**Selected films that contain mercury and their calculated surface energy, minimum direct gap and electron affinity**

Calculations with LDA in Quantum ESPRESSO provided the surface energy, minimum direct gap and electron affinity of the 14 films that contain mercury collected in the following table.

\begin{tabular}{lrrrrr}
\hline
crystal & crystal structure & film & surface energy (J/m²) & minimum direct gap (eV) & electron affinity (eV) \\
\hline
HgCdTe2(11-20) & P3m1 & 6.8 Å & 0.280 & 1.366 & 4.08 \\
MgHgSe2(11-20) & P3m1 & 4.3 Å & 0.359 & 2.066 & 4.04 \\
CdHgAsI(11-20) & R3m & 6.7 Å & 0.225 & 1.470 & 4.00 \\
ZnCd2Hg3Te6(010) & Cm & 13.5 Å & 0.272 & 0.796 & 4.38 \\
CdHgSeS(11-20) & P3m1 & 6.3 Å & 0.371 & 1.417 & 4.52 \\
HgZnTe2(11-20) & R3m & 8.8 Å & 0.294 & 1.047 & 4.17 \\
Hg2TeSe(11-20) & P3m1 & 8.8 Å & 0.209 & 0.721 & 4.64 \\
Zn3Hg2Te4Se(010) & Imm2 & 8.7 Å & 0.343 & 0.783 & 4.27 \\
Hg3TeS2(11-20) & P3m1 & 6.4 Å & 0.277 & 0.715 & 4.73 \\
Mg2CdHg2Te3S2(010) & Cm & 4.4 Å & 0.326 & 1.998 & 3.87 \\
ZnHgTeSe(11-20) & R3m & 6.4 Å & 0.268 & 1.122 & 4.30 \\
Hg2AsI(11-20) & R3m & 8.9 Å & 0.179 & 1.058 & 4.29 \\
ZnHg4Te5(100) & Imm2 & 6.7 Å & 0.299 & 0.862 & 4.20 \\
ZnHgF4(100) & Cmmm & 3.5 Å & 0.562 & 0.705 & 6.68 \\
\hline
\end{tabular}

The highest surface energy in the table belongs to ZnHgF4(100), with 0.562 J/m². The lowest surface energy is that of Hg2AsI(11-20), with 0.179 J/m². The minimum direct gap does not follow the surface energy in any recognizable way across the crystals listed. Although the surface energy of HgCdTe2(11-20) (0.280 J/m²) is close to that of Hg3TeS2(11-20) (0.277 J/m²), the two crystals differ markedly in minimum direct gap: 1.366 eV against 0.715 eV.